Density and mean nearest-neighbour distance for a set of crystals that contain tungsten

Here we list density and mean nearest-neighbour distance for 11 crystals that contain tungsten. The calculations used MACE-MPA-0+D3(BJ) and were run in MACE 0.3.16. Mean atomic mass comes from the chemical formula, not from the calculations.

```
crystal    structure  mean atomic mass (u)  density (g/cm³)  mean nearest-neighbour distance (Å)
WSe2             R3m                   114            9.282                                2.539
WMo3Se6S2         Cm                    84            7.030                                2.473
WMoSe2S2          Cm                    84            7.309                                2.446
WMoSeS3           Pm                    76            6.845                                2.425
W2SeS3            Pm                    90            8.216                                2.426
WTeS              Pm                   114            9.211                                2.528
WTeS              P1                   114            8.756                                2.515
WMoS4             Pm                    68            6.394                                2.406
W2TeSe3         C2/m                   122            9.284                                2.567
WMoSe3S         P3m1                    91            7.704                                2.494
W2SeS3          Pmm2                    90            8.120                                2.431
```

W2TeSe3 has the largest mean nearest-neighbour distance in the table, 2.567 Å. WMoS4 has the smallest mean nearest-neighbour distance, 2.406 Å. The table shows a trend. Where the mean nearest-neighbour distance is larger, the mean atomic mass is mostly higher. One exception is WMo3Se6S2. It has a larger mean nearest-neighbour distance than W2SeS3 (Pm) (2.473 Å against 2.426 Å), but its mean atomic mass is lower (84 u against 90 u).

Not all of these crystals may be possible to make. Calculations of this kind do not show this. Some exist only on paper.